### Crystals that contain strontium: band gaps

This table collects calculated band gaps for 10 crystals that contain strontium, obtained with PBEsol as implemented in FLEUR MaX-R8.1. Before these calculations, all structures had been relaxed with r2SCAN. Mean atomic masses were obtained from the formulas, not from the calculations.

```
crystal            structure  band gap (eV)  mean atomic mass (u)
SrCd               CsCl type           0.00                100.02
Sr2ZrTaO6             P4/mmm           0.00                 54.34
SrMg               CsCl type           0.00                 55.96
SrPd2As2              I4/mmm           0.00                 90.06
SrAlSiH                 P3m1           0.56                 35.92
BaSrSb2O6                 Cm           0.87                 56.45
SrSnO3      cubic perovskite           1.29                 50.87
SrSnO3                I4/mcm           1.77                 50.87
SrLiZrNbO6             F-43m           2.38                 37.47
SrAs2O6                P-31m           3.74                 37.05
```

Across the table, band gap and mean atomic mass tend to move in opposite directions: where the band gap is larger, the mean atomic mass is mostly lower. One case against the tendency: SrSnO3 (I4/mcm), with a larger band gap than SrAlSiH (1.77 eV against 0.56 eV), has a mean atomic mass of 50.87 u, which is higher than the 35.92 u of SrAlSiH.